Calculated maximum zone-centre phonon frequency without LO shift, density and mean nearest-neighbour distance for crystals of space group Pm

Calculations with PBEsol in the unnamed code supplied the maximum zone-centre phonon frequency without LO shift, density and mean nearest-neighbour distance shown for the 8 crystals of space group Pm in this table.

| crystal | max. phonon at Γ, no LO shift (cm⁻¹) | density (g/cm³) | mean nearest-neighbour distance (Å) |
|---|---|---|---|
| HfSi7C8 | 880.11 | 4.46 | 1.8945 |
| Al5Ga3N8 | 785.27 | 4.38 | 1.9009 |
| Ti4GeSn2C | 605.59 | 5.84 | 2.4021 |
| Ga7BAs8 | 561.90 | 5.36 | 2.3264 |
| Al2Ga4SbP5 | 443.42 | 3.92 | 2.3764 |
| Ti3NbSi3Ge | 398.25 | 5.50 | 2.5771 |
| Al6Sb3As2P | 392.73 | 3.86 | 2.4853 |
| Ge2TeS | 242.67 | 5.27 | 2.5658 |

The largest mean nearest-neighbour distance in the set belongs to Ti3NbSi3Ge (2.5771 Å), and the smallest belongs to HfSi7C8 (1.8945 Å). There is a broad tendency for the mean nearest-neighbour distance to move opposite to the maximum zone-centre phonon frequency without LO shift, so that a higher maximum zone-centre phonon frequency without LO shift mostly comes with a smaller mean nearest-neighbour distance. Not every pair follows it, however. For Ti4GeSn2C the maximum zone-centre phonon frequency without LO shift is 605.59 cm⁻¹ and for Ga7BAs8 it is 561.90 cm⁻¹, so Ti4GeSn2C has the higher maximum zone-centre phonon frequency without LO shift, but its mean nearest-neighbour distance of 2.4021 Å is larger than the 2.3264 Å found for Ga7BAs8.